Results for crystals of space group R3m that contain carbon: elastic constant C44, elastic constant C13, volume per atom and formation energy

This table collects calculated elastic constant C44, elastic constant C13, volume per atom and formation energy for 14 crystals of space group R3m that contain carbon. The calculations used MACE-MPA-0 and were carried out in MACE.

\begin{tabular}{lrrrr}
\hline
crystal & C44 (GPa) & C13 (GPa) & volume per atom (Å³) & formation energy (eV/atom) \\
\hline
Si3GeC & 38.7 & 64.5 & 16.702 & 0.32 \\
In2CS & 7.0 & 3.0 & 21.286 & 0.29 \\
HfVCN & 127.5 & 153.8 & 10.544 & -1.05 \\
Hf2Ta3V2C7 & 225.9 & 195.9 & 10.936 & -0.68 \\
TaAlWC & 29.7 & 115.8 & 14.246 & -0.23 \\
Zr4HfCN4 & 165.8 & 172.3 & 12.276 & -1.62 \\
TaNb3P3C & 49.6 & 121.0 & 14.937 & -0.59 \\
HfTiWC & 39.5 & 92.5 & 15.129 & -0.28 \\
GePb5C4 & 14.2 & 49.0 & 21.005 & 1.23 \\
Ge2Sn5C3 & 5.8 & 40.1 & 21.212 & 0.52 \\
ZrTaSiC & 44.5 & 102.0 & 15.025 & -0.57 \\
ZrNbSiC & 64.1 & 110.1 & 15.322 & -0.60 \\
ZnSnTeC & 8.6 & 42.8 & 21.573 & 0.44 \\
GeSn2C & 23.2 & 56.7 & 22.234 & 0.58 \\
\hline
\end{tabular}

At 225.9 GPa, the elastic constant C44 of Hf2Ta3V2C7 is the highest in the set. The elastic constant C44 of Ge2Sn5C3, 5.8 GPa, is the lowest. Crystals with a higher elastic constant C44 tend to have a higher elastic constant C13 as well, though not without exception. HfTiWC is an exception to this: its elastic constant C44 is higher than that of TaAlWC (39.5 GPa against 29.7 GPa), yet its elastic constant C13 is lower (92.5 GPa against 115.8 GPa).